This memo covers 10 films that contain gallium. Their electron affinity and minimum direct gap come from PBE calculations run in VASP 6.6.1 and are given in the table that follows.

| crystal | crystal structure | film | electron affinity (eV) | minimum direct gap (eV) |
|---|---|---|---|---|
| Li2Ga2TeSe3(11-20) | – | 8 Å, Te at the surface | 4.414 | 1.242 |
| GaIn2Sb2As(010) | Cm | 4.5 Å | 3.766 | 1.433 |
| GaIn3Sb4(010) | Cm | 4.6 Å | 3.816 | 1.294 |
| GaSb(110) | – | 11 Å, Sb at the surface | 4.073 | 0.626 |
| Ga2InN3(010) | Imm2 | 20.0 Å | 5.095 | 0.717 |
| Ga2SiTe(11-20) | P3m1 | 6.2 Å | 4.430 | 0.843 |
| AlGa2P2N(010) | – | 7 Å, P at the surface | 3.792 | 1.822 |
| Ga5As2P3(100) | I-4m2 | 7.9 Å | 3.996 | 1.351 |
| Ga5SbAs4(010) | Cm | 8.3 Å | 3.816 | 1.043 |
| Al2GaBiO6(0001) | – | 9 Å, Bi at the surface | 1.105 | 3.366 |

Sorting by minimum direct gap and by electron affinity gives broadly opposite orders, since crystals with a larger minimum direct gap tend to have a smaller electron affinity. A counterexample: Ga2SiTe(11-20) (minimum direct gap 0.843 eV, electron affinity 4.430 eV) and GaSb(110) (minimum direct gap 0.626 eV, electron affinity 4.073 eV). The minimum direct gap of Ga2SiTe(11-20) is larger, yet its electron affinity is larger. The electron affinity spans a range from 1.105 eV for Al2GaBiO6(0001) up to 5.095 eV for Ga2InN3(010).